**Survey of bulk modulus and elastic constant C33 across crystals that contain oxygen**

The 15 crystals that contain oxygen considered here were each calculated with SevenNet-l3i5, using SevenNet, and their bulk modulus and elastic constant C33 are collected in the table.

```
crystal             bulk modulus (GPa)  C33 (GPa)
TiO2 (rutile)                   216.27        456
Ti3GaO6 (R3)                    187.47        230
ScAl2InO6 (P-3m1)               186.05        292
AlGaTeO6 (P-42_1m)              183.37        404
Ta2ZnO6 (P4_2/mnm)              183.34        338
LuSc2AlO6 (R3)                  168.11        227
Al2AgAuO4 (P-6m2)               160.43        399
ScInCdO4 (R3m)                  131.56        213
ZnBi2O6 (P4_2/mnm)              112.46        239
ZrSnO3 (R3m)                    109.38        133
CoPtSeO (R3m)                    87.77        539
YCd4AsO4 (P4/mmm)                81.25        116
SrBi2O6 (P-31m)                  67.43         73
NaLiBi2O6 (R3)                   52.77         51
GaBiO4 (P3_121)                  16.25         42
```

For most pairs of crystals in the table, the one with the higher bulk modulus also has the higher elastic constant C33. An exception is Ti3GaO6. Its bulk modulus (187.47 GPa) is higher than that of CoPtSeO (87.77 GPa), yet its elastic constant C33, 230 GPa, is lower than the 539 GPa of CoPtSeO.